**Calculated values of band gap and formation energy for crystals of four elements**

Calculations with r2SCAN in VASP 6.6.1 yield the band gap and formation energy for 7 crystals of four elements. These values make up the table.

| crystal | structure | band gap (eV) | formation energy (eV/atom) |
|---|---|---|---|
| Cd2SiSnAs4 | Ama2 | 0.00 | −0.16 |
| Ga2CdSnO6 | P-6m2 | 0.00 | −1.36 |
| AlGaIn3Sb5 | R3m | 0.00 | −0.22 |
| Zn2CdSnO4 | P3m1 | 0.00 | −1.28 |
| Ga4In3As5P2 | R3m | 0.42 | −0.40 |
| Sr2CaTi3O9 | P4/mmm | 2.29 | −3.47 |
| K3SeO4F | I4/mcm | 4.84 | −1.88 |

Where the formation energy is higher, the band gap is usually smaller. Ga4In3As5P2 and Ga2CdSnO6 form an exception. The formation energy of Ga4In3As5P2 (−0.40 eV/atom) is higher than that of Ga2CdSnO6 (−1.36 eV/atom). Even so, the band gap of Ga4In3As5P2 (0.42 eV) is larger than that of Ga2CdSnO6 (0.00 eV).